# Computed distance to the site's neighbours, maximum atomic spin moment, change in volume per atom and maximum gap near the Fermi level for point defects in crystals that contain strontium

The table below lists 9 point defects in crystals that contain strontium with their distance to the site's neighbours, maximum atomic spin moment, change in volume per atom and maximum gap near the Fermi level, all calculated with PBEsol in VASP.

```json
[
  {"crystal": "BaSrTi2O6", "crystal structure": "Amm2", "defect": "N-doped, cell of 30 atoms", "mean distance to neighbours (Å)": 1.987, "max. spin moment of an atom (μB)": 0.46, "change in volume (%)": 1.0, "max. gap near the Fermi level (eV)": 1.0},
  {"crystal": "SrMg2N2", "crystal structure": "P4mm", "defect": "25% Cu", "mean distance to neighbours (Å)": 2.131, "max. spin moment of an atom (μB)": 0.31, "change in volume (%)": -2.2, "max. gap near the Fermi level (eV)": 0.3},
  {"crystal": "Sr2BBrN2", "crystal structure": "R-3m", "defect": "S-doped, cell of 24 atoms", "mean distance to neighbours (Å)": 3.077, "max. spin moment of an atom (μB)": 0.17, "change in volume (%)": -1.4, "max. gap near the Fermi level (eV)": 2.6},
  {"crystal": "SrHfO3", "crystal structure": "Cmcm", "defect": "4.17% N", "mean distance to neighbours (Å)": 2.120, "max. spin moment of an atom (μB)": 0.47, "change in volume (%)": 0.5, "max. gap near the Fermi level (eV)": 2.8},
  {"crystal": "SrCu2O2", "crystal structure": "I4_1/amd", "defect": "12.5% Co", "mean distance to neighbours (Å)": 1.784, "max. spin moment of an atom (μB)": 1.74, "change in volume (%)": 0.2, "max. gap near the Fermi level (eV)": 0.5},
  {"crystal": "SrTiO3", "crystal structure": "P4/mmm", "defect": "N-doped, +1% biaxial strain in the (001) plane, cell of 30 atoms", "mean distance to neighbours (Å)": 1.945, "max. spin moment of an atom (μB)": 0.42, "change in volume (%)": 0.6, "max. gap near the Fermi level (eV)": 1.1},
  {"crystal": "BaSr3F8", "crystal structure": "Pm-3m", "defect": "Cs-doped, cell of 24 atoms", "mean distance to neighbours (Å)": 2.808, "max. spin moment of an atom (μB)": 0.08, "change in volume (%)": 5.1, "max. gap near the Fermi level (eV)": 6.6},
  {"crystal": "SrAs2O6", "crystal structure": "P-31m", "defect": "Sn-doped, cell of 27 atoms", "mean distance to neighbours (Å)": 2.062, "max. spin moment of an atom (μB)": 0.07, "change in volume (%)": 3.2, "max. gap near the Fermi level (eV)": 3.3},
  {"crystal": "BaSrNiWO6", "crystal structure": "F-43m", "defect": "Rb-doped, cell of 40 atoms", "mean distance to neighbours (Å)": 2.828, "max. spin moment of an atom (μB)": 1.40, "change in volume (%)": -1.2, "max. gap near the Fermi level (eV)": 0.6}
]
```

There is a tendency for the change in volume per atom to be larger where the maximum gap near the Fermi level is larger. An exception to this is S-doped Sr2BBrN2 compared with N-doped BaSrTi2O6. Its maximum gap near the Fermi level is larger (2.6 eV against 1.0 eV), and still its change in volume per atom (-1.4 %) is smaller than that of N-doped BaSrTi2O6 (1.0 %). Of all entries, Cs-doped BaSr3F8 has the largest change in volume per atom (5.1 %), while the change in volume per atom of SrMg2N2 with 25% Cu is smallest (-2.2 %).